# Work function, net spin moment per atom, surface energy and density of states near the Fermi level of films that contain iron

This table collects work function, net spin moment per atom, surface energy and density of states near the Fermi level for 8 films that contain iron, each calculated with PBE in Quantum ESPRESSO.

```
crystal,crystal structure,film,work function (eV),net moment per atom (μB),surface energy (J/m²),DOS within 0.2 eV of the Fermi level (states/eV per atom)
FeBC(10-10),P6_3mc,4.7 Å,4.681,0.873,1.7,0.51
Fe3Co(110),Fm-3m,8.0 Å,4.812,2.454,2.4,0.75
FePd(11-20),R-3m,8.1 Å,4.452,1.681,1.6,0.87
Fe2Ni(001),I4/mmm,16.7 Å,4.620,1.997,2.5,0.88
FeGe(10-10),P6/mmm,7.2 Å,4.517,0.887,1.3,0.89
Fe3Si(110),Fm-3m,4.0 Å,4.674,1.733,2.2,1.07
FeCo(11-20),WC type,3.7 Å,4.185,2.378,2.1,1.13
FeNiPt2(110),P4/mmm,5.8 Å,5.101,1.206,2.1,1.35
```

As a rule, the entries with a higher surface energy are also those with a larger net spin moment per atom. The trend does not hold for Fe3Si(110) and FeCo(11-20). Although the surface energy of Fe3Si(110) is higher (2.2 J/m² versus 2.1 J/m²), its net spin moment per atom is smaller (1.733 μB versus 2.378 μB). Fe3Co(110) and FeBC(10-10) mark the two ends of the range in net spin moment per atom, with 2.454 μB and 0.873 μB.